## Table of static permittivity, volume per atom and electronic permittivity for crystals of space group P-43m

r2SCAN calculations in the unnamed plane-wave code gave the static permittivity, volume per atom and electronic permittivity listed here for 12 crystals of space group P-43m. Unlike the other columns, the mean atomic mass followed directly from the formula.

| crystal | static relative permittivity | volume per atom (Å³) | mean atomic mass (u) | electronic relative permittivity |
|---|---|---|---|---|
| Al3BP4 | 10.1 | 18.147 | 27 | 8.331 |
| Si3SnC4 | 10.9 | 11.587 | 31 | 7.337 |
| NbCu3Se4 | 7.2 | 22.697 | 75 | 6.950 |
| Zn4TeS3 | 9.4 | 21.663 | 61 | 6.083 |
| Be4Se3O | 9.9 | 14.118 | 36 | 5.487 |
| Mg3BeTe4 | 7.8 | 30.751 | 74 | 5.434 |
| Be4Se3S | 7.4 | 16.472 | 38 | 5.423 |
| MgZn3S4 | 8.0 | 20.322 | 44 | 4.967 |
| Al3InN4 | 8.9 | 11.568 | 31 | 4.882 |
| Be4S3O | 8.5 | 12.243 | 19 | 4.793 |
| Hf3SnO8 | 35.0 | 11.050 | 65 | 4.729 |
| Mg3ZnS4 | 6.8 | 21.888 | 33 | 4.130 |

In volume per atom, the table spanned 11.050 Å³ (Hf3SnO8) to 30.751 Å³ (Mg3BeTe4). A tendency showed between static permittivity and volume per atom: as one rose, the other mostly fell. Against this tendency, Al3BP4 had a higher static permittivity than Al3InN4 (10.1 and 8.9) but a larger volume per atom (18.147 Å³ and 11.568 Å³).